This entry records calculated work function, surface energy and density of states near the Fermi level for 12 films with (001) faces. All values were obtained with PBE as implemented in Quantum ESPRESSO 7.5.

```
crystal,crystal structure,film,work function (eV),surface energy (J/m²),DOS within 0.2 eV of the Fermi level (states/eV per atom)
ScBN2(001),C2/m,4.9 Å,4.521,0.37,0.151
Al6Co(001),Immm,9.8 Å,4.137,0.83,0.312
Hf2TiN3(001),I4/mmm,6.7 Å,2.304,1.17,0.419
VB(001),Cmcm,8.9 Å,3.928,3.90,0.459
PdSi(001),Pnma,6.2 Å,4.532,1.51,0.469
NiBi2(001),C2/m,21.8 Å,4.003,0.24,0.523
VW2Si6(001),Fmmm,13.6 Å,4.296,2.28,0.558
TiGe2(001),Fddd,4.4 Å,3.809,1.30,0.622
WMo2(001),Fmmm,13.4 Å,4.499,2.85,0.774
TiSiGe(001),C2/c,6.5 Å,3.937,1.69,0.979
Ti3Sn(001),Cmcm,7.1 Å,4.202,1.63,1.871
Pd3Pt2(001),Immm,7.0 Å,4.789,1.60,2.075
```

Pd3Pt2(001) shows the largest work function, 4.789 eV, whereas Hf2TiN3(001) shows the smallest, 2.304 eV. For these crystals, knowing the density of states near the Fermi level gives little indication of the work function. The mean work function is 3.563 eV among the 4 crystals that contain titanium and 4.338 eV among those that do not.